Films that contain indium: electron affinity and minimum direct gap

This entry collects electron affinity and minimum direct gap for 8 films that contain indium. None of the values is measured: I calculated all of them in GPAW 26.7.0 with LDA. Before these calculations I relaxed the crystal structures with a different method, PBEsol.

| crystal | crystal structure | film | electron affinity (eV) | minimum direct gap (eV) |
|---|---|---|---|---|
| InI(010) | Cmcm | 6.2 Å | 2.87 | 2.1 |
| InP(110) | zinc blende | 4.2 Å | 3.77 | 2.0 |
| GaIn2P3(100) | I-4m2 | 4.0 Å | 4.11 | 1.4 |
| AlGaInAs3(11-20) | P3m1 | 8.2 Å | 4.26 | 1.2 |
| AlInSbAs(11-20) | P3m1 | 6.5 Å | 4.47 | 1.0 |
| InAlN2(110) | I-42d | 5.0 Å | 4.67 | 0.7 |
| In2CS(11-20) | R3m | 7.6 Å | 4.60 | 0.7 |
| InAs(110) | zinc blende | 17.2 Å | 4.72 | 0.3 |

A larger electron affinity mostly goes with a smaller minimum direct gap in this table. I find the largest minimum direct gap for InI(010) and the smallest for InAs(110), at 2.1 eV and 0.3 eV respectively. I compared the 3 crystals that contain arsenic with the remainder. Their mean minimum direct gap is 0.8 eV, that of the others 1.4 eV.